Band gap and volume per atom of crystals that contain tin

This table holds calculated band gap and volume per atom for 15 crystals that contain tin. The calculations used BLYP and were run in VASP 6.6.1.

```
crystal    structure  band gap (eV)  volume per atom (Å³)
Si3SnO8         Immm           3.03                   9.4
Si2SnO6         C222           3.00                  16.9
SnSiO4         F-43m           2.57                  23.2
Sr2TiSnO6     P4/mmm           2.35                  13.5
Ba2TiSnO6     P4/mmm           1.77                  14.4
TiGe2SnO6     P4/mmm           1.63                  13.0
Ba2TiSnO6       Pmm2           1.33                  14.6
Si7Sn          P-43m           0.42                  23.1
SnO2          rutile           0.38                  13.0
LaYCo6Sn4     P6/mmm           0.00                  18.9
LaYRh6Sn4     P6/mmm           0.00                  21.3
NiSnN2          P3m1           0.00                  13.9
InNi6Sn       P4/mmm           0.00                  13.8
LaYRu6Sn4     P6/mmm           0.00                  21.2
MgSnN2          P3m1           0.00                  15.0
```

We find no clear trend of the volume per atom with the band gap in this set. The band gap is 3.03 eV for Si3SnO8 and 3.00 eV for Si2SnO6, almost equal. The volume per atom, however, is 9.4 Å³ and 16.9 Å³. Densities from BLYP are usually slightly too low, because the volumes are slightly larger than measured.